The values in this table come from PET-OMAD-S calculations in UPET 0.3.1 and cover the mean nearest-neighbour distance and surface energy of 15 films with (110) faces that contain tin.

| crystal | crystal structure | film | mean nearest-neighbour distance (Å) | surface energy (J/m²) |
|---|---|---|---|---|
| TiSnSe4(110) | Imma | 10.4 Å | 2.502 | 0.30 |
| SnS(110) | Pnma | 3.8 Å | 2.607 | 0.31 |
| Si2GeSn(110) | P4/mmm | 13.6 Å | 2.606 | 0.42 |
| ZrSnS4(110) | Imma | 7.7 Å | 2.482 | 0.44 |
| HfSnS4(110) | Imma | 5.1 Å | 2.426 | 0.44 |
| ZnSnSb2(110) | I-42d | 8.9 Å | 2.666 | 0.50 |
| SnSe(110) | rock salt | 6.3 Å | 2.900 | 0.58 |
| Sn(110) | I4_1/amd | 10.5 Å | 2.981 | 0.61 |
| LiAg2Sn(110) | Heusler | 6.9 Å | 2.722 | 0.72 |
| InNi2Sn(110) | Heusler | 6.7 Å | 2.635 | 0.73 |
| Cu2AuSn3(110) | C2/m | 4.1 Å | 2.561 | 0.80 |
| ZnSnP2(110) | I-42d | 8.0 Å | 2.374 | 0.80 |
| TiSnO4(110) | I4_1md | 7.1 Å | 1.906 | 1.03 |
| YAuSn(110) | half-Heusler | 9.4 Å | 2.812 | 1.28 |
| Ti2ZnSn(110) | Pmmm | 9.5 Å | 2.782 | 1.33 |

The surface energy does not follow the mean nearest-neighbour distance in any clear way here.